Here you find 8 films that contain tellurium, each with its electron affinity, mean nearest-neighbour distance, band gap and ionisation energy. These numbers come from PBEsol calculations run in VASP.

```
crystal	crystal structure	film	electron affinity (eV)	mean nearest-neighbour distance (Å)	band gap (eV)	ionisation energy (eV)
Mg3TeSeS(100)	Imm2	10.7 Å	3.5	2.52	2.05	5.5
ZnTe(10-10)	P6_3mc	3.7 Å	3.5	2.56	1.94	5.4
IrSbTe(100)	Pca2_1	12.8 Å	4.7	2.59	0.17	4.8
ZnCdTe2(11-20)	R3m	8.9 Å	3.7	2.64	1.60	5.3
MnTe(11-20)	wurtzite	4.4 Å	4.4	2.66	0.34	4.8
Pb3TeSe2(110)	I4/mmm	6.2 Å	3.4	2.88	0.92	4.4
SnPb2TeSe2(010)	Immm	13.1 Å	3.7	2.91	0.30	4.0
Cs2Te(001)	Pnma	11.4 Å	1.3	3.66	1.73	3.0
```

- Of all crystals here, Cs2Te(001) comes out with the smallest electron affinity, 1.3 eV. At the other end is IrSbTe(100), with 4.7 eV.
- On the whole, a larger band gap tends to come with a smaller electron affinity.
- Mg3TeSeS(100) and Cs2Te(001) go against this tendency. With a band gap of 2.05 eV, Mg3TeSeS(100) is above Cs2Te(001) (1.73 eV), while the electron affinity of Mg3TeSeS(100), 3.5 eV, is larger than that of Cs2Te(001), 1.3 eV.